## Crystals of space group P-4m2 that contain antimony, lattice parameter a and density of states near the Fermi level

For 6 crystals of space group P-4m2 that contain antimony, we calculated the lattice parameter a and density of states near the Fermi level with LDA, using VASP. The results are collected in the following table.

```
crystal      a (Å)  DOS within 0.2 eV of the Fermi level (states/eV per atom)
La2CoAuSb4  4.3403                                                       0.72
Ag2Au2PdSb  4.1165                                                       0.41
Au2PdSn2Sb  4.5978                                                       0.40
GaSbN2      3.3029                                                       0.39
In2Au2PdSb  4.4821                                                       0.36
Al2Au2PdSb  4.3012                                                       0.31
```

There is no clear connection between the lattice parameter a and the density of states near the Fermi level of these crystals. Looking at the lattice parameter a column, the values range from 3.3029 Å for GaSbN2 up to 4.5978 Å for Au2PdSn2Sb.